# Effective electron mass and minimum direct gap computed for crystals that contain aluminium

Table 1 gives calculated values of effective electron mass and minimum direct gap for 11 crystals that contain aluminium. The calculations used PBEsol and were run in VASP. Before these calculations, all structures had been relaxed with r2SCAN. The mean atomic mass is not a calculated result. It follows directly from the chemical formula.

```
crystal             electron mass (mₑ)  mean atomic mass (u)  minimum direct gap (eV)
CaHfAl2O6 (P4/mmm)                0.55                  36.9                    2.832
SrHfAl2O6 (P4/mmm)                0.55                  41.6                    2.705
Ba3AlPO7 (P6_3mc)                 0.51                  48.5                    3.373
La2YAl3O9 (P4/mmm)                0.51                  39.4                    3.459
HfAl2PbO6 (P4/mmm)                0.48                  53.6                    2.982
HfAl2SnO6 (P4/mmm)                0.47                  44.7                    2.168
MgHfAl2O6 (P4/mmm)                0.35                  35.3                    2.960
AlInO3 (R-3c)                     0.28                  38.0                    2.133
Sc2AlN3 (C2/m)                    0.20                  26.5                    0.369
Al3InSb2P2 (R3m)                  0.10                  62.7                    0.419
Al3Ga4As7 (Cm)                    0.06                  63.2                    1.004
```

Crystals with a larger minimum direct gap tend to have a larger effective electron mass. One exception concerns HfAl2PbO6 and SrHfAl2O6. Of the two, HfAl2PbO6 has the larger minimum direct gap, at 2.982 eV compared with 2.705 eV. Its effective electron mass of 0.48 mₑ is nevertheless smaller than the 0.55 mₑ found for SrHfAl2O6. The comparison of Ba3AlPO7 with CaHfAl2O6 gives a further counterexample. Although Ba3AlPO7 has a larger minimum direct gap than CaHfAl2O6 (3.373 eV against 2.832 eV), its effective electron mass is smaller (0.51 mₑ against 0.55 mₑ). A mean effective electron mass of 0.46 mₑ is found for the 8 crystals that contain oxygen. The other crystals give a mean of 0.12 mₑ.